For 8 crystals of space group C2 that contain arsenic, the table gives the density, minimum direct gap and effective hole mass as calculated with PBEsol in GPAW 26.7.0.

```
crystal     density (g/cm³)  minimum direct gap (eV)  hole mass (mₑ)
AlIn4As3P2            4.984                      0.4            0.09
Zn2Sn2AsP3            4.856                      0.6            0.14
Al3In2As5             4.589                      1.0            0.15
Al5Ga2As7             4.122                      1.4            0.19
Al6SbAs2P3            3.224                      1.1            0.27
AlCuAs2P2             4.501                      1.1            0.38
AuAsP2Se7             5.053                      0.7            0.84
AuAsP2O7              5.225                      2.4            2.04
```

Highest value of minimum direct gap: AuAsP2O7, 2.4 eV. Lowest value: AlIn4As3P2, 0.4 eV. Crystals with a larger effective hole mass mostly have a larger minimum direct gap as well. An exception: AuAsP2Se7, with a larger effective hole mass than Al5Ga2As7 (0.84 mₑ against 0.19 mₑ), has a minimum direct gap of 0.7 eV, which is smaller than the 1.4 eV of Al5Ga2As7.